# Values of density, effective hole mass and minimum direct gap in crystals of space group Pmm2

What follows is a table of density, effective hole mass and minimum direct gap for 9 crystals of space group Pmm2, computed with r2SCAN in VASP 6.6.1.

| crystal | density (g/cm³) | hole mass (mₑ) | minimum direct gap (eV) |
|---|---|---|---|
| KLaTi2O6 | 5.130 | 1.393 | 2.45 |
| TiPbBi2O6 | 7.474 | 1.134 | 1.99 |
| AlGaAsP | 3.903 | 0.246 | 1.80 |
| Mg2Cd2Te3S | 4.534 | 0.575 | 1.62 |
| Zn8Te7Se | 5.588 | 0.271 | 1.53 |
| Zn4Te2SeS | 5.281 | 0.265 | 1.44 |
| Si3Ge | 3.140 | 0.191 | 0.83 |
| Mg2Hg2Te3S | 5.649 | 0.254 | 0.77 |
| ZnCdHg2Te4 | 6.734 | 0.090 | 0.35 |

The effective hole mass ranges from 0.090 mₑ for ZnCdHg2Te4 up to 1.393 mₑ for KLaTi2O6. As a rough guide, the crystals whose effective hole mass is larger are mostly also the ones whose minimum direct gap is larger.

An example that does not fit is Zn8Te7Se, whose effective hole mass of 0.271 mₑ is larger than the 0.246 mₑ of AlGaAsP, while its minimum direct gap, at 1.53 eV, is smaller than the 1.80 eV of AlGaAsP. If you separate out the 5 crystals that contain tellurium, their mean effective hole mass is 0.291 mₑ, compared with 0.741 mₑ for the rest.